For 6 crystals of space group Pm-3m, the shear modulus and elastic constant C44 were calculated with PBEsol using VASP and are given below. The mean atomic mass requires no calculation, as the formula determines it.

```
crystal  shear modulus (GPa)  C44 (GPa)  mean atomic mass (u)
Fe3RhN                100.58         88                  56.9
K3TeF                  15.17         14                  52.8
LuB6                   57.64         15                  34.3
Mn3GaN                150.59        127                  49.7
Y3AlN4                128.21        128                  43.7
Sc3BBi                 66.40         57                  70.9
```

Crystals with a higher elastic constant C44 tend to have a higher shear modulus as well. Compared with Mn3GaN, Y3AlN4 has a higher elastic constant C44, 128 GPa against 127 GPa, and nevertheless a lower shear modulus, 128.21 GPa against 150.59 GPa. The mean shear modulus is 126.46 GPa among the 3 crystals that contain nitrogen and 46.40 GPa among the others.